# A table of electron affinity and minimum direct gap for films with (11-20) faces

Each row of the table is one of 14 films with (11-20) faces, and the columns give the electron affinity and minimum direct gap. These numbers were not measured but calculated, with LDA in CP2K 2026.2. Before these calculations, the crystal structures had been relaxed with PBE.

```
crystal             crystal structure    film  electron affinity (eV)  minimum direct gap (eV)
Al4GaSb2As3(11-20)                R3m   6.3 Å                     5.0                    0.202
AlGa2P3(11-20)                   P3m1   5.8 Å                     5.2                    0.604
AlGaIn2N4(11-20)                 P3m1   8.4 Å                     4.9                    0.744
Al2Ga2InSb5(11-20)                R3m   8.9 Å                     4.1                    0.954
Zn3CdO4(11-20)                   P3m1   6.7 Å                     5.3                    1.058
Al2AsP(11-20)                    P3m1   5.9 Å                     4.6                    1.363
Cu3Ag2BrCl4(11-20)                R3m   5.9 Å                     4.5                    1.375
Al2Ga2SbAs3(11-20)                R3m   4.1 Å                     3.8                    1.700
MgZnO2(11-20)                    P3m1   8.2 Å                     4.1                    1.927
Cd3SeS2(11-20)                   P3m1   4.3 Å                     4.1                    1.994
Al5AsP4(11-20)                    R3m   3.9 Å                     3.9                    2.214
Tl3ICl2(11-20)                  P-6m2   4.6 Å                     3.0                    2.827
Y2O3(11-20)                     P-3m1  11.0 Å                     1.9                    2.905
YAlO3(11-20)                     R-3c   5.3 Å                     2.8                    3.838
```

Of all the crystals in the table, YAlO3(11-20) has the largest minimum direct gap, at 3.838 eV, and Al4GaSb2As3(11-20) has the smallest minimum direct gap, at 0.202 eV. In this table, a larger electron affinity mostly comes with a smaller minimum direct gap. We should read this as a tendency, since not every pair of crystals follows it.

One exception is given by Zn3CdO4(11-20) and Al4GaSb2As3(11-20), with values of electron affinity of 5.3 eV and 5.0 eV and values of minimum direct gap of 1.058 eV and 0.202 eV. Here the crystal with the larger electron affinity, Zn3CdO4(11-20), has the larger minimum direct gap. A second exception appears when we compare Al2AsP(11-20) with Al2Ga2InSb5(11-20). The electron affinity of Al2AsP(11-20) is 4.6 eV, against 4.1 eV for Al2Ga2InSb5(11-20), yet its minimum direct gap of 1.363 eV is larger than the 0.954 eV of Al2Ga2InSb5(11-20). On average, the minimum direct gap is 0.841 eV for the 5 crystals that contain gallium and 2.167 eV for all the others.